Calculations with LDA in VASP give the work function and density of states near the Fermi level of 11 films that contain indium, collected in the table below. Before these calculations, the crystal structures had been relaxed with PBEsol.

```
crystal,crystal structure,film,work function (eV),DOS within 0.2 eV of the Fermi level (states/eV per atom)
In2Cu3Au9Sn4(110),–,"8 Å, Sn at the surface",4.805,0.42
InAu3BiSb(001),P2_1/m,8.8 Å,4.634,0.40
In2Te(110),–,"12 Å, In at the surface",4.439,0.37
InBiSbAs(11-20),R3m,4.1 Å,4.438,0.37
In3Ni2(0001),P-3m1,10.6 Å,4.400,0.48
ScIn3(111),Cu3Au type,12.9 Å,4.319,0.57
AlIn2Fe4(001),–,"10 Å, In at the surface",4.285,0.95
In2Bi(11-20),P-6m2,10.9 Å,4.278,0.47
MgInPb2(100),–,"11 Å, In at the surface",4.184,0.42
In3Ag5Au(110),–,"12 Å, In at the surface",4.131,0.37
Li5In4(11-20),P-3m1,9.4 Å,4.050,0.34
```

AlIn2Fe4(001) tops the list for density of states near the Fermi level with 0.95 states/eV per atom, while Li5In4(11-20) comes last with 0.34 states/eV per atom. No clear pattern links work function and density of states near the Fermi level among these crystals. Take AlIn2Fe4(001) and In2Bi(11-20). Their work functions almost coincide at 4.285 eV and 4.278 eV, but their densities of states near the Fermi level, 0.95 states/eV per atom and 0.47 states/eV per atom, are clearly apart.